# Comparison of maximum shift of a host atom and defect formation energy across point defects in crystals that contain silicon

For 8 point defects in crystals that contain silicon, we calculated the maximum shift of a host atom and defect formation energy with PBE in GPAW 26.7.0, and the results are collected below.

```
crystal   crystal structure                                                                       defect  max. shift of a host atom (Å)  defect formation energy (eV)
Si11Sn                   Cm                                  Si vacancy (site 9 of 11), cell of 35 atoms                           0.58                          3.38
SiGe2                  P3m1                                   Ge vacancy (site 7 of 8), cell of 35 atoms                           0.31                          3.06
SiGe7                  Pmm2                                   Ge vacancy (site 5 of 5), cell of 31 atoms                           0.32                          3.03
Si4Ge5Sn                 Cm                                   Ge vacancy (site 3 of 5), cell of 29 atoms                           1.95                          1.94
SiGe5                P6_3mc                                            Li interstitial, cell of 49 atoms                           0.07                         -0.02
SiC                   I-4m2  Si-on-C antisite, −1.2% biaxial strain in the (001) plane, cell of 32 atoms                           0.26                          3.99
SiGe3                 P-4m2                         Ge vacancy (next to 2 Ge and 2 Si), cell of 31 atoms                           0.35                          3.06
SiGe                   Pmm2                         Si vacancy (next to 3 Ge and 1 Si), cell of 31 atoms                           0.21                          2.98
```

The defect formation energy is highest for the Si-on-C antisite in SiC and lowest for the Li interstitial in SiGe5, at 3.99 eV and -0.02 eV respectively. We see no consistent pattern between the maximum shift of a host atom and the defect formation energy among these entries. The defects carry no charge, and atoms are exchanged with the pure elements when computing their energies.